The following table summarizes the band gaps of 12 crystals of two elements, as calculated with the unnamed code at the PBEsol+SOC level. Unlike the other columns, the mean atomic mass is determined by the composition alone and was not calculated.

```
crystal               mean atomic mass (u)  band gap (eV)
SrF2 (fluorite)                      41.87            6.8
Li2Te (antifluorite)                 47.16            2.1
CdF2 (fluorite)                      50.14            3.0
BaS3 (P-42_1m)                       58.38            1.3
LiI (rock salt)                      66.92            3.8
Rb2S (antifluorite)                  67.67            2.0
AlSb (zinc blende)                   74.37            0.9
Ta3N5 (Cmcm)                         76.61            1.1
HgF2 (fluorite)                      79.53            0.4
NiSb (NiAs type)                     90.23            0.0
TlF (Pbcm)                          111.69            2.7
TlI (CsCl type)                     165.64            0.4
```

The band gap ranges from 0.0 eV for NiSb to 6.8 eV for SrF2. In most cases, the mean atomic mass is lower where the band gap is larger.

Contrary to this tendency, TlF has a larger band gap than AlSb (2.7 eV against 0.9 eV), while its mean atomic mass is higher (111.69 u against 74.37 u). For the 4 crystals that contain fluorine, the band gap averages 3.2 eV, against 1.4 eV for all other entries.